Calculated change in volume per atom, substitution energy and density of states near the Fermi level of chlorine-doped crystals that contain carbon

Here we look at 12 chlorine-doped crystals that contain carbon. Their change in volume per atom, substitution energy and density of states near the Fermi level were calculated with PBEsol, using the unnamed code, and are collected in the table.

| crystal | crystal structure | defect | change in volume (%) | substitution energy (eV) | DOS within 0.4 eV of the Fermi level (states/eV per atom) |
|---|---|---|---|---|---|
| Mn3SnC | Pm-3m | Cl-doped, cell of 35 atoms | 2.57 | 3.21 | 0.8 |
| Ti7WC4 | R3m | Cl-doped, cell of 24 atoms | 2.19 | 1.63 | 0.8 |
| ZrTa4C5 | R-3m | Cl-doped, cell of 40 atoms | 2.10 | 2.08 | 0.3 |
| TiVRuC | P-3m1 | Cl-doped, cell of 32 atoms | 2.32 | 1.65 | 0.7 |
| Zr2CN | P4/mmm | Cl-doped, cell of 32 atoms | 2.53 | 1.29 | 0.3 |
| Nb5C2N3 | P-6m2 | Cl-doped, cell of 40 atoms | 1.69 | -0.15 | 0.3 |
| Ti4TaAl2C3 | R3m | Cl-doped, cell of 40 atoms | 1.15 | 1.08 | 0.4 |
| Zr2W2C3 | R3m | Cl-doped, cell of 28 atoms | 3.53 | 1.66 | 0.4 |
| Hf3CN2 | Immm | Cl-doped, cell of 30 atoms | 2.59 | 3.01 | 0.3 |
| W2C | Pbcn | Cl-doped, cell of 24 atoms | 3.66 | 5.17 | 0.5 |
| Nb6AlSiC4 | P-6m2 | Cl-doped, cell of 48 atoms | 2.02 | 2.82 | 0.4 |
| WC | Immm | Cl-doped, −1.5% biaxial strain in the (110) plane, cell of 32 atoms | 3.58 | 2.90 | 0.5 |

Crystals with a higher substitution energy mostly have a larger change in volume per atom as well. A case that runs against it is Cl-doped Nb6AlSiC4, whose substitution energy of 2.82 eV exceeds the 1.29 eV of Cl-doped Zr2CN, while its change in volume per atom of 2.02 % is smaller than the value for Cl-doped Zr2CN, 2.53 %. The highest substitution energy in the table is that of Cl-doped W2C, at 5.17 eV. At the other end stands Cl-doped Nb5C2N3, with -0.15 eV. We consider neutral defects only, with energies given for atoms exchanged with the pure elements.